**Volume per atom, Young's modulus, density and bulk modulus of crystals that contain sulfur**

The table below lists the volume per atom, Young's modulus, density and bulk modulus of 7 crystals that contain sulfur, all calculated with SevenNet-0 in SevenNet.

| crystal | structure | volume per atom (Å³) | Young's modulus (GPa) | density (g/cm³) | bulk modulus (GPa) |
|---|---|---|---|---|---|
| CoS | rock salt | 12.8 | 107.8 | 5.90 | 141 |
| Cd5HgSe2S4 | P3m1 | 27.6 | 37.7 | 5.25 | 48 |
| Cd4SeS3 | P-43m | 27.2 | 33.2 | 4.77 | 48 |
| Zn3TeS2 | P3m1 | 23.2 | 54.5 | 4.63 | 61 |
| LiCuAgTeS3I | P1 | 24.9 | 17.2 | 4.42 | 27 |
| Cr2NiS4 | spinel | 16.2 | 76.1 | 4.26 | 85 |
| Rb2Cu3S4 | Fmmm | 24.0 | 20.2 | 3.76 | 23 |

CoS comes out with the highest Young's modulus in the table, 107.8 GPa, while LiCuAgTeS3I has the lowest, 17.2 GPa. Most of the time, the crystals whose bulk modulus is higher are also the ones whose Young's modulus is higher. One case that goes against this is LiCuAgTeS3I compared with Rb2Cu3S4. With a bulk modulus of 27 GPa against 23 GPa, LiCuAgTeS3I has the higher bulk modulus, but its Young's modulus of 17.2 GPa is lower than the 20.2 GPa of Rb2Cu3S4.